# Volume per atom, elastic constant C33, shear modulus and Poisson's ratio of crystals that contain palladium

Below are volume per atom, elastic constant C33, shear modulus and Poisson's ratio for 12 crystals that contain palladium. All values come from MACE-MPA-0 calculations run in MACE 0.3.16.

| crystal | structure | volume per atom (Å³) | C33 (GPa) | shear modulus (GPa) | Poisson's ratio |
|---|---|---|---|---|---|
| PdIr | P4/mmm | 14.695 | 348.14 | 110.0 | 0.3151 |
| TaPd3 | I4/mmm | 15.536 | 329.53 | 95.4 | 0.3174 |
| CoNiPd | I4mm | 12.580 | 260.51 | 87.7 | 0.2962 |
| Co2NiPd | R-3m | 12.278 | 305.73 | 77.0 | 0.3177 |
| Co4AgPd3 | R-3m | 13.729 | 297.25 | 70.8 | 0.3108 |
| Mg2Co3Pd3C2 | P-4m2 | 12.309 | 232.61 | 52.5 | 0.3355 |
| MnFe2Pd | P-6m2 | 12.492 | 274.34 | 48.0 | 0.3351 |
| AlPd8 | I4/mmm | 15.203 | 174.35 | 45.7 | 0.3635 |
| Co5Pd3SiGe3 | P3m1 | 13.129 | 160.94 | 25.3 | 0.4247 |
| Mg2Pd | P6_222 | 19.296 | 120.61 | 24.7 | 0.3307 |
| PrPd2Sb2 | I4/mmm | 23.002 | 122.78 | 22.5 | 0.3719 |
| PdS | P4_2/mmc | 19.340 | 226.39 | 22.3 | 0.3958 |

PdIr and PdS mark the two ends of the range in shear modulus, with 110.0 GPa and 22.3 GPa. In general, the elastic constant C33 increases with the shear modulus, though not in every case.

CoNiPd and Co4AgPd3 go against this. CoNiPd has the higher shear modulus (87.7 GPa against 70.8 GPa), yet its elastic constant C33, 260.51 GPa, is lower than that of Co4AgPd3, 297.25 GPa. For PrPd2Sb2 the shear modulus is 22.5 GPa, for PdS it is 22.3 GPa, almost the same. The elastic constant C33, by contrast, is 122.78 GPa for PrPd2Sb2 and 226.39 GPa for PdS.